Table contents: volume per atom, longitudinal speed of sound and shear modulus of 13 crystals of three elements, from PET-OMAD-S calculations performed with UPET.

| crystal | structure | volume per atom (Å³) | longitudinal speed of sound (km/s) | shear modulus (GPa) |
|---|---|---|---|---|
| Mg3CdTe4 | P-43m | 33.55 | 3.485 | 10.1 |
| Cd2TeS | Cm | 29.19 | 3.500 | 14.4 |
| Pb2SeS | C2/m | 27.05 | 3.180 | 23.6 |
| Mg3Sb2P4 | P-43m | 25.03 | 4.414 | 7.3 |
| WPbS4 | I4_1/a | 24.54 | 3.136 | 12.3 |
| In3Ru2Pb | Fmmm | 21.38 | 4.193 | 51.2 |
| Ba3CdO4 | Pm-3m | 19.23 | 4.560 | 41.5 |
| Zn4S3O | P-43m | 17.12 | 5.441 | 34.2 |
| TaNbP2 | Cm | 15.51 | 5.991 | 100.4 |
| Al3PN2 | I-4m2 | 13.20 | 8.944 | 68.2 |
| BaTiO3 | cubic perovskite | 12.56 | 7.176 | 110.2 |
| V2WN3 | P-62c | 8.96 | 7.929 | 226.3 |
| TaAl2B6 | R-3m | 8.74 | 7.966 | 140.1 |

The shear modulus of V2WN3, 226.3 GPa, is the maximum of the set. The minimum, 7.3 GPa, belongs to Mg3Sb2P4. In most cases the volume per atom is smaller where the shear modulus is higher. Cd2TeS deviates from this trend: its shear modulus (14.4 GPa) exceeds that of Mg3Sb2P4 (7.3 GPa), yet its volume per atom (29.19 Å³) is larger than that of Mg3Sb2P4 (25.03 Å³).